The effective electron mass and band gap of 13 crystals that contain silicon were calculated with SIESTA 5.4.2 at the LDA level and are collected in the table. The geometries used here come from an earlier relaxation with PBE. The mean atomic mass column is derived from the formula and is not a result of the runs.

<table>
<tr><th>crystal</th><th>mean atomic mass (u)</th><th>electron mass (mₑ)</th><th>band gap (eV)</th></tr>
<tr><td>HfSi2SnO8 (I-4m2)</td><td>40</td><td>0.4</td><td>2.3</td></tr>
<tr><td>Si3Ge (P3)</td><td>39</td><td>0.3</td><td>0.3</td></tr>
<tr><td>Zn4SiGe3N8 (P1)</td><td>39</td><td>0.2</td><td>2.0</td></tr>
<tr><td>ZrHfSi2O8 (I-4m2)</td><td>38</td><td>1.9</td><td>4.5</td></tr>
<tr><td>SnSiO4 (F-43m)</td><td>35</td><td>0.5</td><td>2.6</td></tr>
<tr><td>Zr2SiGeO8 (Pmmm)</td><td>34</td><td>0.3</td><td>0.8</td></tr>
<tr><td>ZrSiO4 (F-43m)</td><td>31</td><td>0.6</td><td>5.2</td></tr>
<tr><td>ZnSiN2 (R3m)</td><td>30</td><td>0.2</td><td>0.8</td></tr>
<tr><td>SiGeN2O (Cm)</td><td>29</td><td>0.6</td><td>3.4</td></tr>
<tr><td>ZnSiO3 (R32)</td><td>28</td><td>0.3</td><td>3.1</td></tr>
<tr><td>MgSi2SnO7 (C2)</td><td>28</td><td>0.4</td><td>3.1</td></tr>
<tr><td>Si6SnC7 (R3m)</td><td>27</td><td>0.4</td><td>0.6</td></tr>
<tr><td>ZrSi5N8 (I-4)</td><td>25</td><td>1.0</td><td>3.1</td></tr>
</table>

The band gap ranges from 0.3 eV for Si3Ge to 5.2 eV for ZrSiO4. On the whole, the effective electron mass is larger where the band gap is larger. One exception is Zn4SiGe3N8, whose band gap of 2.0 eV is larger than the 0.6 eV of Si6SnC7, whilst its effective electron mass, 0.2 mₑ, is smaller than 0.4 mₑ. Likewise, ZnSiO3 has a larger band gap than HfSi2SnO8 (3.1 eV and 2.3 eV respectively), although the effective electron mass of ZnSiO3, 0.3 mₑ, is smaller than that of HfSi2SnO8, 0.4 mₑ. Of the crystals listed, 8 contain oxygen. Their mean band gap is 3.1 eV, compared with 1.4 eV for the rest.